This table collects calculated density, volume per atom and band gap for 8 crystals of space group I4/mmm that contain oxygen, obtained with optB88-vdW as implemented in SIESTA. Unlike the other columns, the mean atomic mass follows from the formula alone and was not calculated.

```
crystal	mean atomic mass (u)	density (g/cm³)	volume per atom (Å³)	band gap (eV)
Ca5Se4O	53	3.693	23.931	1.9
BaO2	56	5.547	16.896	2.5
Ba2HfO4	74	7.263	16.892	3.5
K2SrSb2O7	43	4.828	14.943	0.0
K2SrTa2O7	53	6.086	14.544	2.0
SrO2	40	4.635	14.286	2.7
CaO2	24	3.230	12.350	2.6
CuO	40	6.938	9.520	0.0
```

Crystals with a larger volume per atom mostly have a higher mean atomic mass as well. Compared with Ba2HfO4, Ca5Se4O has the larger volume per atom (23.931 Å³ against 16.892 Å³), but its mean atomic mass, 53 u, is lower than the 74 u of Ba2HfO4. Of all entries, Ca5Se4O has the largest volume per atom (23.931 Å³) and CuO the smallest (9.520 Å³).